Using VASP, we computed the electron affinity and band gap of 15 films that contain tellurium at the r2SCAN level. The results are listed in the table.

| crystal | crystal structure | film | electron affinity (eV) | band gap (eV) |
|---|---|---|---|---|
| SrTe(110) | rock salt | 11.9 Å | 2.41 | 1.8 |
| ZnCdTe2(100) | Pmn2_1 | 6.8 Å | 3.31 | 2.4 |
| Mg2Cd3Te5(11-20) | R3m | 6.9 Å | 3.42 | 2.3 |
| Pb2TeSe(001) | C2/m | 21.8 Å | 3.45 | 0.8 |
| Zn3TeSeS(100) | Imm2 | 6.1 Å | 3.53 | 2.0 |
| SnPb4Te3S2(11-20) | R-3m | 8.8 Å | 3.53 | 1.3 |
| Sc2Ge2Te4Se(010) | Cm | 5.8 Å | 3.64 | 1.6 |
| CdHg4Te5(100) | I-4m2 | 4.6 Å | 3.69 | 1.6 |
| MgPb2Te2Se(110) | I4mm | 6.3 Å | 3.71 | 1.0 |
| PbTe(110) | rock salt | 13.7 Å | 3.82 | 1.1 |
| NaLaTe2(10-10) | R-3m | 5.3 Å | 3.83 | 0.9 |
| ThSbTe(100) | P4/nmm | 8.8 Å | 3.86 | 0.6 |
| CdTe(10-10) | wurtzite | 15.9 Å | 3.98 | 1.6 |
| Pb3TeSe2(001) | Immm | 19.8 Å | 4.01 | 0.6 |
| InCuTe2(110) | I-42d | 6.7 Å | 4.35 | 0.6 |

The band gap and the electron affinity are inversely correlated: where the band gap is larger, the electron affinity is usually smaller. This trend is not without exceptions. CdTe(10-10) has a larger band gap than Pb2TeSe(001) (1.6 eV against 0.8 eV), yet its electron affinity is larger (3.98 eV against 3.45 eV). Values of the electron affinity span the interval between 2.41 eV, found for SrTe(110), and 4.35 eV, found for InCuTe2(110).